The table lists 8 crystals of space group C2/c that contain germanium. For each one it gives the volume per atom and lattice parameter c. All values were calculated with PET-MAD-S 1.6 in UPET 0.3.1.

```
crystal,volume per atom (Å³),c (Å)
Ge3TeSe2,23.99,7.07
SiGe2,21.88,6.85
TiSiGe,14.83,4.95
Ge2SnO6,13.22,5.58
MgGeO3,10.86,5.16
Si2Ge,20.98,7.51
Ni5Ge3,12.11,6.28
SiGe,21.40,6.80
```

The lattice parameter c is largest for Si2Ge (7.51 Å) and smallest for TiSiGe (4.95 Å). Compare the volume per atom and lattice parameter c columns. Mostly, where the volume per atom is larger, the lattice parameter c is larger too. Take SiGe2 and Si2Ge. The volume per atom of SiGe2 is larger (21.88 Å³ vs. 20.98 Å³), but its lattice parameter c is smaller (6.85 Å vs. 7.51 Å). This goes against the trend.